Calculations with PET-OMAD-S in UPET 0.3.1 give the Debye temperature and bulk modulus of 9 crystals of space group Amm2. The table collects the results. The mean atomic mass is not a result of the calculations. It follows directly from the formula.

| crystal | elastic Debye temperature (K) | bulk modulus (GPa) | mean atomic mass (u) |
|---|---|---|---|
| K4Ag2AsP | 206.4 | 21.94 | 59.75 |
| ZnCd3TeSe2S | 194.9 | 49.81 | 90.03 |
| Si7Ge | 512.2 | 85.02 | 33.65 |
| CaHfPt2 | 212.6 | 110.19 | 152.18 |
| Ti10SiGe5 | 465.2 | 129.98 | 54.37 |
| Sc3Ta3Ga2N2 | 384.1 | 144.34 | 84.52 |
| NbWSi2Ge2 | 509.8 | 174.99 | 79.70 |
| YSc3In2N6 | 620.4 | 179.86 | 44.79 |
| W2SiGe3 | 475.3 | 193.34 | 102.28 |

Crystals with a higher bulk modulus tend to have a higher Debye temperature as well. The rule is not strict. Not every pair follows this. Sc3Ta3Ga2N2 has a bulk modulus of 144.34 GPa, and Si7Ge one of 85.02 GPa. The Debye temperature of Sc3Ta3Ga2N2 is lower, however, at 384.1 K compared with 512.2 K.